We ran PBE+D3(BJ) calculations in VASP for 9 crystals that contain tellurium. The table shows the resulting formation energy and volume per atom.

| crystal | formation energy (eV/atom) | volume per atom (Å³) |
|---|---|---|
| Mo4TeSe2S5 (Pm) | -0.81 | 18.7 |
| Mo2TeSeS2 (Pm) | -0.72 | 19.6 |
| Ta2W2TeSe7 (P3m1) | -0.61 | 21.1 |
| ZrTiTe2Se2 (Pm) | -1.00 | 24.7 |
| ZrHfTeSeS2 (Pm) | -1.37 | 24.8 |
| InBiTeSe2 (R3m) | -0.35 | 28.3 |
| MnBiSbTe4 (R3m) | -0.17 | 29.8 |
| In4Te2SeS (Pm) | -0.37 | 31.9 |
| GaHgTe2 (P-6m2) | -0.02 | 33.4 |

The formation energy tends to follow the volume per atom. Higher values of one mostly come with higher values of the other. An example against the trend: ZrHfTeSeS2 has a volume per atom of 24.8 Å³, Mo2TeSeS2 one of 19.6 Å³. The formation energy of ZrHfTeSeS2 is -1.37 eV/atom, which is lower than -0.72 eV/atom for Mo2TeSeS2. GaHgTe2 has the highest formation energy here (-0.02 eV/atom). ZrHfTeSeS2 has the lowest (-1.37 eV/atom).